For this exercise we calculated the density of states near the Fermi level and work function of 8 films with (110) faces with WC, using GPAW, and collected the results in the table. The structures used here were not relaxed with the same method: they had been relaxed with PBE beforehand.

| crystal | crystal structure | film | DOS within 0.2 eV of the Fermi level (states/eV per atom) | work function (eV) |
|---|---|---|---|---|
| ZnAu(110) | CsCl type | 13.5 Å | 0.31 | 4.97 |
| GaCo(110) | CsCl type | 8.2 Å | 0.80 | 4.95 |
| W(110) | – | 11 Å, W at the surface | 0.73 | 4.86 |
| MoSiGe(110) | I4mm | 11.6 Å | 0.58 | 4.28 |
| IrSn4(110) | Ccce | 8.4 Å | 0.47 | 4.23 |
| HfPtBi(110) | I4mm | 7.2 Å | 0.74 | 4.03 |
| HfC(110) | rock salt | 4.9 Å | 0.50 | 3.67 |
| Mg2Zn(110) | C2/c | 8.6 Å | 0.48 | 3.55 |

Sorting the crystals by work function does not bring any order into the density of states near the Fermi level. Of the crystals in the table, GaCo(110) has the highest density of states near the Fermi level, 0.80 states/eV per atom, and ZnAu(110) has the lowest, 0.31 states/eV per atom.